Listed below are 14 point defects in crystals that contain silicon together with their distance to the site's neighbours and change in volume per atom, as calculated with PBEsol using VASP.

\begin{tabular}{lrrrr}
\hline
crystal & crystal structure & defect & mean distance to neighbours (Å) & change in volume (\%) \\
\hline
TiSi6C7 & R3m & 14.3\% B & 2.07 & 3.068 \\
ZnSiN2 & R-3m & Li-doped, cell of 28 atoms & 2.20 & -1.032 \\
Be4NiSi & F-43m & Al-doped, cell of 24 atoms & 2.27 & 5.589 \\
Zr3Si3N8 & R3 & S-doped, cell of 28 atoms & 2.27 & 7.140 \\
Si3Ge & R3m & Ga-doped, cell of 28 atoms & 2.38 & 0.070 \\
TaSi5C6 & P3m1 & 16.7\% P & 2.42 & 12.148 \\
Si & R-3 & 3.12\% As & 2.45 & 0.661 \\
Co4Si3Ge & R3 & 12.5\% Ni & 2.54 & 0.543 \\
NiPdSi2 & Pmc2\_1 & 25\% Li & 2.59 & -0.613 \\
Mo4SiGe7 & Pm & 7.14\% Al & 2.60 & 0.001 \\
Si2Sn & Pm & Sb-doped, cell of 24 atoms & 2.68 & 0.048 \\
RuSi & P2\_13 & 6.25\% Al & 2.69 & 0.177 \\
SiGe2Sn & P-4m2 & 25\% Sb & 2.73 & 6.821 \\
Ti2ZnCuSi4 & P-4m2 & 25\% Ta & 2.75 & 0.796 \\
\hline
\end{tabular}

- No clear trend connects the distance to the site's neighbours with the change in volume per atom among these crystals.
- Among these crystals, Ti2ZnCuSi4 with 25% Ta has the largest distance to the site's neighbours, at 2.75 Å, and TiSi6C7 with 14.3% B the smallest, at 2.07 Å.
- With a distance to the site's neighbours of 2.73 Å for SiGe2Sn with 25% Sb and 2.75 Å for Ti2ZnCuSi4 with 25% Ta, the two crystals are almost equal in this respect. Their change in volume per atom, however, is 6.821 % and 0.796 %.